Calculated density of states near the Fermi level, degree of spin polarisation near the Fermi level and net spin moment per atom for crystals of four elements

Here we compare 13 crystals of four elements. We calculate their density of states near the Fermi level, degree of spin polarisation near the Fermi level and net spin moment per atom with PBE, using CP2K. Before these calculations, we relax the crystal structures with PBEsol. The formula fixes the mean atomic mass, so no calculation enters it.

| crystal | DOS within 0.2 eV of the Fermi level (states/eV per atom) | degree of spin polarisation (%) | mean atomic mass (u) | net moment per atom (μB) |
|---|---|---|---|---|
| Ti3CrCN3 (Pm) | 0.5 | 34 | 31 | 0.111 |
| ZrTiCr2N4 (Pmm2) | 0.3 | 47 | 37 | 0.543 |
| TiSi2SnC2 (Imm2) | 0.5 | 9 | 41 | 0.184 |
| MnMoCN (P-6m2) | 0.6 | 10 | 44 | 0.577 |
| MnGa2PbO6 (P-6m2) | 0.1 | 22 | 50 | 0.397 |
| ZrHfCr2N4 (Pmm2) | 0.4 | 29 | 54 | 0.456 |
| KCrBiO3 (Imm2) | 0.3 | 38 | 58 | 0.494 |
| Ti4MoAs4C (P3m1) | 0.9 | 3 | 60 | 0.081 |
| ZrRuPb2O6 (I4mm) | 0.3 | 95 | 70 | 0.200 |
| ZrIrMo2Si4 (Pm) | 0.7 | 2 | 73 | 0.059 |
| Pd3Ru3Si2Ge (P-6) | 0.9 | 0 | 83 | 0.012 |
| MnFe2PtGe2 (P3m1) | 0.6 | 16 | 84 | 1.211 |
| BaNbMnAs2 (I-4m2) | 0.5 | 30 | 87 | 0.426 |

ZrRuPb2O6 has the highest degree of spin polarisation near the Fermi level in the table, 95 %, and Pd3Ru3Si2Ge has the lowest degree of spin polarisation near the Fermi level, 0 %. On the whole, the crystals with the higher degree of spin polarisation near the Fermi level have the lower density of states near the Fermi level. Compare Ti3CrCN3 and MnGa2PbO6. The degree of spin polarisation near the Fermi level of Ti3CrCN3 is higher, 34 % against 22 %, but its density of states near the Fermi level is higher: 0.5 states/eV per atom against 0.1 states/eV per atom. The mean degree of spin polarisation near the Fermi level comes to 52 % for the 3 crystals that contain oxygen, against 18 % for the rest.